Let us work through a set of 17 crystals that contain tellurium. Their density, band gap, volume per atom and density of states near the Fermi level were calculated with VASP at the PBE level and are listed below.

| crystal | structure | density (g/cm³) | band gap (eV) | volume per atom (Å³) | DOS within 0.2 eV of the Fermi level (states/eV per atom) |
|---|---|---|---|---|---|
| Cd2Sn2TeS3 | Pmmm | 5.738 | 0.0 | 24.818 | 0.20 |
| PdPtTe2 | R3m | 9.746 | 0.0 | 23.713 | 0.49 |
| GaAuTeSe | P4/mmm | 8.530 | 0.0 | 23.033 | 0.39 |
| Cu2Au2TeSe | Amm2 | 8.890 | 0.0 | 22.650 | 0.10 |
| CaCuTeO | Pmmm | 4.420 | 0.0 | 23.219 | 0.47 |
| RhTe2 | CdI2 type | 7.979 | 0.0 | 24.841 | 0.56 |
| Cd5Te4Se | C2/m | 6.847 | 0.0 | 27.925 | 0.32 |
| GaAuTeS | R3m | 6.599 | 0.0 | 26.821 | 0.13 |
| CrGeTe2 | P-3m1 | 6.189 | 0.0 | 25.477 | 0.36 |
| Ba2Zr2Te3Se3 | P-6m2 | 5.504 | 0.0 | 32.487 | 0.33 |
| BiSbTe2Se | Imm2 | 7.031 | 0.0 | 31.406 | 0.65 |
| AgTe | NiAs type | 7.680 | 0.0 | 25.457 | 0.63 |
| LaTiTeO2 | P4/mmm | 6.075 | 0.0 | 18.936 | 0.45 |
| Ti5Te4 | I4/m | 6.388 | 0.0 | 21.656 | 0.78 |
| Cr2Te3 | R-3 | 6.387 | 0.0 | 25.310 | 0.29 |
| NbPtTe2Se2 | P2/m | 7.251 | 0.0 | 26.761 | 0.56 |
| Cd2SnTe3 | I4/mmm | 6.711 | 0.0 | 29.952 | 0.28 |

There is no obvious tendency linking density and density of states near the Fermi level among these crystals.